The following table holds calculated values. It gives the maximum zone-centre phonon frequency without LO shift and band gap for 7 crystals that contain selenium. The calculations used r2SCAN+D3(BJ) in VASP.

```
crystal    structure  max. phonon at Γ, no LO shift (cm⁻¹)  band gap (eV)
BSe            P-3m1                               1043.36            2.1
BeSe           P-3m1                                514.65            3.4
W2Te2SeS        P3m1                                395.48            0.6
Zr3Te5Se          R3                                225.25            0.0
HgSe          P3_221                                221.72            1.0
Sb4TeSe5          Cm                                206.23            0.3
Sb4Te4SeS       P2/m                                189.27            0.2
```

The band gap ranges from 0.0 eV for Zr3Te5Se to 3.4 eV for BeSe. As a rule, a higher maximum zone-centre phonon frequency without LO shift goes with a larger band gap in this table. Zr3Te5Se and Sb4TeSe5 go against this tendency. The maximum zone-centre phonon frequency without LO shift of Zr3Te5Se is higher, at 225.25 cm⁻¹ against 206.23 cm⁻¹. Yet its band gap is smaller, at 0.0 eV against 0.3 eV. The 4 crystals that contain tellurium have a mean band gap of 0.3 eV. The remaining crystals have a mean of 2.2 eV.